Computed volume per atom and maximum zone-centre phonon frequency without LO shift of crystals that contain hafnium

We calculated volume per atom and maximum zone-centre phonon frequency without LO shift for 9 crystals that contain hafnium with MACE-MPA-0 in MACE 0.3.16, and the results are collected in the table below.

```
crystal              volume per atom (Å³)  max. phonon at Γ, no LO shift (cm⁻¹)
Zr3Hf2Se10 (R-3m)                    22.0                                 224.7
ZrHf2O6 (C222)                       25.5                                 887.2
HfTaGe2O8 (C222)                     12.7                                 782.9
HfFe5Ge2Sn2 (Cm)                     16.2                                 205.9
Sr3Zr2HfO9 (P4/mmm)                  14.6                                 799.8
ZrHfSiGeSe8 (I-4)                    23.0                                 262.1
Zr2HfSiO8 (Pmm2)                     11.1                                 711.9
HfCrC (Pnma)                         13.0                                 481.6
HfTiGe2O6 (Fm-3m)                    12.8                                 849.6
```

The highest maximum zone-centre phonon frequency without LO shift in the table belongs to ZrHf2O6, at 887.2 cm⁻¹, and the lowest to HfFe5Ge2Sn2, at 205.9 cm⁻¹. We could not find any clear link between maximum zone-centre phonon frequency without LO shift and volume per atom in these results. Taking the 5 crystals that contain oxygen as one group, their mean maximum zone-centre phonon frequency without LO shift is 806.3 cm⁻¹, while the rest of the table averages 293.6 cm⁻¹.